The table below lists the change in volume per atom and maximum gap near the Fermi level of 14 point defects in crystals that contain carbon. All values were calculated with r2SCAN in VASP.

| crystal | crystal structure | defect | change in volume (%) | max. gap near the Fermi level (eV) |
|---|---|---|---|---|
| Sc4C3 | I-43d | Na-doped, cell of 28 atoms | -0.1 | 0.6 |
| Si7SnC8 | Cm | Sb-doped, cell of 32 atoms | 2.9 | 1.9 |
| Si5SnC6 | P3m1 | 4.17% N | -0.4 | 1.0 |
| CoCO3 | R-3c | In-doped, cell of 40 atoms | 2.6 | 1.1 |
| Al4C3 | R-3m | Hg-doped, cell of 28 atoms | 3.6 | 0.8 |
| GeC | P3m1 | 5% Sb | 1.7 | 2.0 |
| SiGe3C4 | P-43m | In-doped, cell of 32 atoms | 3.1 | 1.8 |
| Si4SnC5 | I-4m2 | As-doped, cell of 50 atoms | 2.8 | 1.3 |
| CuCSN | P6_3mc | Cd-doped, cell of 32 atoms | 5.5 | 1.4 |
| TiSiC2 | P6_3mc | Zr-doped, cell of 32 atoms | 1.7 | 1.3 |
| NaCNO | R3m | 25% Mg | -7.1 | 4.0 |
| SiSn5C6 | P31m | N-doped, cell of 36 atoms | 0.3 | 1.4 |
| KCSN | Pbcm | 25% Ca | -7.5 | 3.6 |
| SiC | zinc blende | 12.5% V | 2.3 | 1.5 |

If we compare the change in volume per atom with the maximum gap near the Fermi level, no clear pattern appears. Knowing one of them here does not tell us much about the other. The change in volume per atom spans a range from -7.5 % for KCSN with 25% Ca up to 5.5 % for Cd-doped CuCSN. These are the smallest and largest values in the table.